This table holds change in volume per atom and distance to the site's neighbours for 18 point defects in crystals that contain aluminium, each obtained from SevenNet-l3i5 calculations run in SevenNet 0.13.0.

| crystal | crystal structure | defect | change in volume (%) | mean distance to neighbours (Å) |
|---|---|---|---|---|
| AlBiO3 | R3c | Zn-doped, cell of 40 atoms | 2.1 | 2.090 |
| Al3InAs4 | I4/mmm | Ge-doped, cell of 32 atoms | 0.3 | 2.706 |
| CsAlO2 | Fd-3m | N-doped, cell of 32 atoms | 0.9 | 1.868 |
| Al2In2AsP3 | R3m | Zn-doped, cell of 32 atoms | −0.2 | 2.460 |
| Sc3Al | P6_3/mmc | 16.7% Y | 4.7 | 3.206 |
| AlInCu2O4 | C2/m | 25% Cl | 24.7 | 2.704 |
| Al3GaIn2N6 | Cm | C-doped, cell of 36 atoms | 0.9 | 1.999 |
| Al2GaB2N5 | R3m | 12.5% Si | 2.1 | 1.733 |
| Hf2Al3Cu | R-3m | Fe-doped, cell of 24 atoms | −1.5 | 2.556 |
| CrAlMo | I4mm | 20% Si | −1.6 | 2.776 |
| NbAl6Mo | P4/mmm | Sn-doped, cell of 32 atoms | 1.5 | 2.872 |
| AlGaIn2O6 | P-6m2 | N-doped, cell of 30 atoms | 0.9 | 1.977 |
| Al2CO | P-6m2 | Sn-doped, cell of 32 atoms | 10.3 | 2.269 |
| TaNb3Al12 | Pmmm | 8.33% Ge | −0.4 | 2.840 |
| Al7Co | P2/m | 3.57% Ge | 0.7 | 2.892 |
| Al4Bi2O9 | Pbam | S-doped, cell of 30 atoms | 3.4 | 2.300 |
| Mg3Al2O6 | R3m | 16.7% N | 2.5 | 2.043 |
| Al2Ga4As5P | P3m1 | Ti-doped, cell of 36 atoms | 0.3 | 2.489 |

The change in volume per atom is largest for AlInCu2O4 with 25% Cl at 24.7 % and smallest for CrAlMo with 20% Si at −1.6 %. In this set, change in volume per atom shows no clear dependence on distance to the site's neighbours. Ge-doped Al3InAs4: distance to the site's neighbours 2.706 Å, change in volume per atom 0.3 %. AlInCu2O4 with 25% Cl: distance to the site's neighbours 2.704 Å, change in volume per atom 24.7 %. Close in distance to the site's neighbours, far apart in change in volume per atom. For the remaining entries the mean change in volume per atom is 0.6 %, against 6.4 % for the 7 that contain oxygen.